Computed effective hole mass, density and mean nearest-neighbour distance for crystals that contain gallium

The effective hole mass, density and mean nearest-neighbour distance reported here for 14 crystals that contain gallium are calculated values. I obtained them with WC, as implemented in GPAW, and list them in the table.

| crystal | structure | hole mass (mₑ) | density (g/cm³) | mean nearest-neighbour distance (Å) |
|---|---|---|---|---|
| NaGa2TlTe4 | I422 | 0.5 | 6.4 | 2.84 |
| GaAlAs2 | R3m | 0.2 | 4.5 | 2.46 |
| Al3GaAs3P | Cm | 0.2 | 3.8 | 2.42 |
| Li2Ga2Se3S | C2 | 0.5 | 3.9 | 2.38 |
| GaP | zinc blende | 0.2 | 4.1 | 2.37 |
| GaP | wurtzite | 0.2 | 4.1 | 2.37 |
| LiGaSeS | I2_12_12_1 | 0.5 | 3.6 | 2.37 |
| GaPSe2S2 | C2 | 0.6 | 3.8 | 2.16 |
| ScGaIn2O6 | R3 | 1.6 | 6.2 | 2.05 |
| LuGaO3 | R-3c | 0.9 | 8.9 | 2.02 |
| GaInO3 | P6_3/mmc | 1.5 | 6.6 | 2.01 |
| ScGa2InO6 | P-3m1 | 2.2 | 5.7 | 2.00 |
| ScGaO3 | R-3c | 1.0 | 5.2 | 1.99 |
| Ga2O3 | R-3c | 1.4 | 6.2 | 1.96 |

- I find a clear difference in effective hole mass between ScGa2InO6 and ScGaO3, 2.2 mₑ against 1.0 mₑ, even though their mean nearest-neighbour distances are close at 2.00 Å and 1.99 Å.
- Crystals with a larger mean nearest-neighbour distance tend to have a smaller effective hole mass, although the trend is not strict.
- The trend breaks down for NaGa2TlTe4 relative to GaP (zinc blende). Its mean nearest-neighbour distance is larger, at 2.84 Å against 2.37 Å, but its effective hole mass is larger, at 0.5 mₑ against 0.2 mₑ.
- The 3 crystals that contain indium have a mean effective hole mass of 1.8 mₑ, compared with 0.6 mₑ for the remaining ones.